The table lists the band gap, maximum zone-centre phonon frequency without LO shift and minimum optical phonon frequency of 7 crystals of space group I4/mmm that contain selenium, calculated with PBE in GPAW.

```
crystal   band gap (eV)  max. phonon at Γ, no LO shift (cm⁻¹)  min. optical phonon at Γ (cm⁻¹)
Ag2Se              0.00                                 68.40                            39.61
AlNi2Se2           0.00                                221.84                           -50.45
BaAu2Se2           0.00                                139.24                           -62.48
Bi2SeO2            0.41                                414.44                            23.20
BaAg2Se2           0.59                                153.96                            44.63
Sc2SeO2            1.16                                586.75                           -31.24
BaLi2Se2           1.71                                377.41                            61.13
```

Crystals with a higher maximum zone-centre phonon frequency without LO shift mostly also have a larger band gap. The trend is broken by AlNi2Se2 and BaAg2Se2. With 221.84 cm⁻¹, AlNi2Se2 has a higher maximum zone-centre phonon frequency without LO shift than BaAg2Se2 with 153.96 cm⁻¹, but the band gap of AlNi2Se2 (0.00 eV) is smaller than that of BaAg2Se2 (0.59 eV). The table reports imaginary phonon frequencies as negative values. Any such value means that the structure is unstable in its present form.